**Surface energy and mean nearest-neighbour distance for films with (11-20) faces**

The table below gives calculated surface energy and mean nearest-neighbour distance for 12 films with (11-20) faces, obtained with MACE-MPA-0 as implemented in MACE.

| crystal | crystal structure | film | surface energy (J/m²) | mean nearest-neighbour distance (Å) |
|---|---|---|---|---|
| AlGaPN(11-20) | R3m | 3.5 Å | 0.57 | 1.94 |
| Al2PN(11-20) | P3m1 | 8.7 Å | 0.59 | 1.98 |
| MgZnCdO3(11-20) | P3m1 | 10.1 Å | 0.81 | 1.99 |
| TaVC(11-20) | P3m1 | 7.6 Å | 3.02 | 2.05 |
| ZrHfCO(11-20) | R3m | 9.7 Å | 2.10 | 2.20 |
| AlP(11-20) | wurtzite | 9.7 Å | 0.79 | 2.33 |
| Ga2AsP(11-20) | R3m | 7.8 Å | 0.62 | 2.38 |
| MoP(11-20) | WC type | 8.1 Å | 2.27 | 2.40 |
| AlGa2SbAs2(11-20) | P3m1 | 6.2 Å | 0.51 | 2.49 |
| GaInAs2(11-20) | R3m | 8.3 Å | 0.45 | 2.52 |
| In2TlP3(11-20) | P3m1 | 6.3 Å | 0.50 | 2.55 |
| TaCu(11-20) | R-3m | 5.6 Å | 1.84 | 2.63 |

The surface energy of a crystal here gives little indication of its mean nearest-neighbour distance. The largest mean nearest-neighbour distance in the table belongs to TaCu(11-20) (2.63 Å), and the smallest to AlGaPN(11-20) (1.94 Å).